## Table of elastic constant C12, estimated Vickers hardness and volume per atom for crystals that contain tin

Each row gives one of 8 crystals that contain tin, with the elastic constant C12, estimated Vickers hardness and volume per atom calculated with PBEsol in the unnamed code.

```json
[
  {"crystal": "SiGe4SnN8", "structure": "R3m", "C12 (GPa)": 129, "estimated Vickers hardness (GPa)": 24.5, "volume per atom (Å³)": 10.2},
  {"crystal": "SiSnC2", "structure": "P3m1", "C12 (GPa)": 93, "estimated Vickers hardness (GPa)": 17.7, "volume per atom (Å³)": 13.0},
  {"crystal": "SnC", "structure": "zinc blende", "C12 (GPa)": 97, "estimated Vickers hardness (GPa)": 13.2, "volume per atom (Å³)": 15.9},
  {"crystal": "Si14SnC", "structure": "P-42m", "C12 (GPa)": 68, "estimated Vickers hardness (GPa)": 8.6, "volume per atom (Å³)": 19.2},
  {"crystal": "Ge11Sn3", "structure": "R3m", "C12 (GPa)": 37, "estimated Vickers hardness (GPa)": 5.4, "volume per atom (Å³)": 25.3},
  {"crystal": "SiGe3Sn2", "structure": "P3m1", "C12 (GPa)": 37, "estimated Vickers hardness (GPa)": 5.3, "volume per atom (Å³)": 26.0},
  {"crystal": "Si7Sn5", "structure": "P3m1", "C12 (GPa)": 44, "estimated Vickers hardness (GPa)": 5.0, "volume per atom (Å³)": 25.6},
  {"crystal": "SiSn", "structure": "R-3m", "C12 (GPa)": 38, "estimated Vickers hardness (GPa)": 3.1, "volume per atom (Å³)": 26.7}
]
```

As a rule, the elastic constant C12 is lower where the volume per atom is larger, with some exceptions. One exception is SiSn. It has a larger volume per atom than Ge11Sn3, 26.7 Å³ against 25.3 Å³, but a higher elastic constant C12, 38 GPa against 37 GPa.